Listed are 10 tantalum-doped crystals together with their change in volume per atom and substitution energy. The values were calculated in UPET with PET-OMat-S.

| crystal | crystal structure | defect | change in volume (%) | substitution energy (eV) |
|---|---|---|---|---|
| MgSnO3 | R-3 | Ta-doped, cell of 40 atoms | -0.574 | -3.506 |
| HfNi3 | P6_3/mmc | Ta-doped, cell of 24 atoms | -0.848 | 0.629 |
| Ti | hcp | Ta-doped, cell of 36 atoms | 0.096 | 0.280 |
| ZnTe | wurtzite | Ta-doped, cell of 36 atoms | 1.109 | 3.345 |
| TiCrCo4 | F-43m | Ta-doped, cell of 24 atoms | -0.168 | 0.176 |
| GeSn | R-3m | Ta-doped, cell of 28 atoms | -0.758 | 2.702 |
| TiNbCo6 | P4/mmm | Ta-doped, cell of 32 atoms | -0.083 | -0.356 |
| ZrHfTiN3 | P3m1 | Ta-doped, cell of 24 atoms | -1.130 | 1.639 |
| LaAlO3 | R-3c | Ta-doped, cell of 40 atoms | -0.247 | 6.423 |
| BaNaP6 | Cm | Ta-doped, cell of 32 atoms | 1.508 | 1.112 |

No consistent relation between the substitution energy and the change in volume per atom can be seen in these data. At the upper end of the change in volume per atom values stands Ta-doped BaNaP6, with 1.508 %. At the lower end stands Ta-doped ZrHfTiN3, with -1.130 %.